## Table of mean nearest-neighbour distance and density for crystals of three elements

For 15 crystals of three elements, the table gives the mean nearest-neighbour distance and density as we calculate them with PET-OMat-S, using UPET 0.3.1. We take the mean atomic mass from the formula, not from the calculations.

```
crystal   structure  mean atomic mass (u)  mean nearest-neighbour distance (Å)  density (g/cm³)
WSO6         P6/mmm                 38.99                                1.783            4.905
SiSn3O8          P2                 42.68                                1.918            6.354
NaCu3F7        C2/c                 31.51                                1.954            4.174
Ti3WO8         Immm                 37.95                                1.975            5.669
MnPbO3     P6_3/mmc                 62.03                                2.099            7.722
Nb2BP      P6_3/mmc                 56.90                                2.369            6.597
Ti2TeS2      I4_1md                 57.49                                2.421            4.225
Ti2CoCu        P4mm                 54.55                                2.550            6.574
Ni5AuSn6        R-3                100.22                                2.578            9.043
Cu6PtAs       Fm-3m                 81.41                                2.640           10.386
LuZrPt4       F-43m                174.42                                2.827           16.059
Cs3ScCl6      Fm-3m                 65.64                                2.901            2.822
Al4Sb3As       Cmmm                 68.52                                2.922            5.306
LaYAl4        F-43m                 55.96                                2.999            4.317
NaMnBi       P4/nmm                 95.64                                3.041            5.850
```

- Of all entries, NaMnBi shows the largest mean nearest-neighbour distance (3.041 Å) and WSO6 the smallest mean nearest-neighbour distance (1.783 Å).
- The mean atomic mass tends to rise with the mean nearest-neighbour distance: where the mean nearest-neighbour distance is larger, the mean atomic mass is mostly higher too.
- The tendency does not hold for LaYAl4 and Ni5AuSn6. Although LaYAl4 has the larger mean nearest-neighbour distance of the two, 2.999 Å against 2.578 Å, its mean atomic mass of 55.96 u is lower than the 100.22 u of Ni5AuSn6.